### Crystals of three elements: calculated density of states near the Fermi level, mean nearest-neighbour distance and formation energy

The density of states near the Fermi level, mean nearest-neighbour distance and formation energy in this table belong to 19 crystals of three elements and result from calculations with PBEsol in VASP 6.6.1. Unlike the other columns, the mean atomic mass comes from the chemical formula, not from a calculation.

```
crystal,structure,mean atomic mass (u),DOS within 0.2 eV of the Fermi level (states/eV per atom),mean nearest-neighbour distance (Å),formation energy (eV/atom)
CoNiPt2,Pmmm,127,1.177,2.61,-0.09
ZrTaCu,I4mm,112,0.943,2.77,0.04
Zr3Hf2Al,R32,110,0.896,3.03,-0.13
YAuO3,R32,67,0.841,2.18,-1.60
Hf2CoCu,P4/mmm,120,0.822,2.73,-0.26
FeBiS3,R3m,72,0.725,2.32,-0.18
CsMn2P2,I4/mmm,61,0.669,2.51,-0.52
CoNiSn2,Pnnm,89,0.582,2.56,-0.20
LaNiCu4,Cmmm,75,0.534,2.54,-0.18
ScPtSn2,P4/mmm,119,0.485,2.99,-0.63
Zn2Cu3S5,I4/mmm,48,0.451,2.42,-0.29
Ta2W2Mo3,C2/m,145,0.437,2.73,-0.10
TaAl6W,P4/mmm,66,0.432,2.70,-0.22
InCuO2,R3m,53,0.384,2.05,-0.93
Zn4AgPd3,R-3m,86,0.374,2.63,-0.33
Ta3SiGe5,C2,104,0.366,2.62,-0.35
In4Au3Sn2,P-3m1,143,0.350,2.84,-0.22
MgGa3Pt,I4mm,86,0.334,2.58,-0.42
IrTeS,Cm,117,0.252,2.45,-0.30
```

Sort the table by mean atomic mass, and the mean nearest-neighbour distance mostly increases along with it. Compare IrTeS and TaAl6W: the mean atomic mass is 117 u for IrTeS and 66 u for TaAl6W, while the mean nearest-neighbour distance is 2.45 Å and 2.70 Å. So IrTeS has the higher mean atomic mass but a smaller mean nearest-neighbour distance.